Overview of mean nearest-neighbour distance and surface energy in films with (110) faces that contain ruthenium

This table collects calculated mean nearest-neighbour distance and surface energy for 8 films with (110) faces that contain ruthenium. The calculations used PET-OMat-S and were carried out in UPET.

| crystal | crystal structure | film | mean nearest-neighbour distance (Å) | surface energy (J/m²) |
|---|---|---|---|---|
| CrRu2Si(110) | Heusler | 6.2 Å | 2.513 | 2.4 |
| Al2CoPtRu2(110) | P4mm | 8.2 Å | 2.474 | 1.8 |
| AlAgRhRu(110) | F-43m | 6.6 Å | 2.584 | 1.5 |
| Ti2RuRe(110) | Heusler | 4.4 Å | 2.534 | 2.5 |
| Al5CoRu4(110) | P4/mmm | 4.2 Å | 2.523 | 2.2 |
| NiRuGe2(110) | P4/mmm | 6.4 Å | 2.532 | 0.7 |
| CrInCuRu(110) | P4mm | 6.8 Å | 2.551 | 1.3 |
| AlRu(110) | CsCl type | 4.2 Å | 2.562 | 2.2 |

Knowing the surface energy of a crystal here says little about its mean nearest-neighbour distance. Across the table, Ti2RuRe(110) is at the top end of the surface energy range with 2.5 J/m², and NiRuGe2(110) is at the bottom end with 0.7 J/m².